### Volume per atom, effective hole mass and band gap for a set of crystals that contain sulfur

The 16 crystals that contain sulfur in the table are listed with their volume per atom, effective hole mass and band gap. These were obtained from calculations with PBE in VASP. The column of mean atomic mass is derived from the formula and is not a result of the calculations.

| crystal | structure | volume per atom (Å³) | hole mass (mₑ) | mean atomic mass (u) | band gap (eV) |
|---|---|---|---|---|---|
| SrPbS2O6 | Pm | 15.093 | 1.576 | 45 | 3.664 |
| Li3PS4 | I-42m | 19.814 | 1.445 | 23 | 2.796 |
| LiGaSeS | I2_12_12_1 | 22.157 | 0.514 | 47 | 2.458 |
| LuYS3 | R32 | 24.774 | 0.606 | 72 | 2.448 |
| Lu2Y2S5O | C2 | 22.624 | 1.032 | 70 | 2.358 |
| Na6TeSCl2 | C2 | 29.008 | 1.317 | 37 | 2.081 |
| Zn3CdS4 | Amm2 | 21.628 | 0.370 | 55 | 1.563 |
| Zn7HgS8 | P3m1 | 20.958 | 0.394 | 57 | 1.541 |
| Zn7HgS8 | Pm | 20.969 | 0.471 | 57 | 1.384 |
| Li4InAg3S4 | P-43m | 19.735 | 1.238 | 50 | 1.028 |
| Ag3SbS3 | R3c | 23.674 | 0.553 | 77 | 0.945 |
| Zn4CdSeS4 | R3m | 21.913 | 0.412 | 58 | 0.692 |
| Cd4Te3S | P-4m2 | 33.462 | 0.145 | 108 | 0.507 |
| BePb4Se4S | I4mm | 27.915 | 0.464 | 119 | 0.502 |
| Zn5Te4S | R3m | 27.606 | 0.192 | 87 | 0.491 |
| ZrSnS4 | Imma | 24.415 | 0.725 | 56 | 0.306 |

The effective hole mass tends to fall as the mean atomic mass rises. An exception: LuYS3, with a higher mean atomic mass than Zn3CdS4 (72 u against 55 u), has an effective hole mass of 0.606 mₑ, which is larger than the 0.370 mₑ of Zn3CdS4. In the table, SrPbS2O6 has the largest effective hole mass, at 1.576 mₑ, and Cd4Te3S has the smallest effective hole mass, at 0.145 mₑ. The 5 crystals that contain zinc have a mean effective hole mass of 0.368 mₑ. The others have a mean of 0.874 mₑ.